The table below lists the minimum direct gaps of 14 crystals of space group P3m1, as calculated with TPSS in VASP 6.6.1. All structures were first relaxed with PBE, and the calculations were then performed on them. Of the quantities listed, only the mean atomic mass is obtained from the formula rather than from the calculations.

```
crystal    minimum direct gap (eV)  mean atomic mass (u)
BeCdHgTe3                    0.552                 117.5
Zn2TeSe                      0.625                  84.3
AlIn2As3                     0.171                  80.2
GaInP2                       0.783                  61.6
Zn5BeTeS5                    1.225                  52.0
SiGe                         0.774                  50.4
Mg2SeS                       2.908                  39.9
GaAlN2                       2.639                  31.2
MgZnO2                       1.752                  30.4
Mg2PCl                       1.948                  28.8
Al3InB2N6                    0.892                  25.1
ScGa2B3N6                    2.386                  25.1
TiSi3C4                      1.342                  22.5
Al3GaB2N6                    3.314                  21.4
```

Of the crystals listed, Al3GaB2N6 has the largest minimum direct gap, 3.314 eV, and AlIn2As3 the smallest, 0.171 eV. The mean atomic mass and the minimum direct gap tend to move in opposite directions: where the mean atomic mass is higher, the minimum direct gap is usually smaller.

An exception is Mg2SeS. Its mean atomic mass of 39.9 u exceeds the 22.5 u of TiSi3C4, but its minimum direct gap, 2.908 eV, is larger than that of TiSi3C4, 1.342 eV. A further exception is found when GaAlN2 is compared with Al3InB2N6: GaAlN2 has the higher mean atomic mass (31.2 u against 25.1 u), yet its minimum direct gap is larger than that of Al3InB2N6 (2.639 eV against 0.892 eV). For the 3 crystals that contain indium, the minimum direct gap averages 0.615 eV, against 1.770 eV for the other crystals.

These calculations do not determine whether every crystal listed can be made. Several exist only on paper.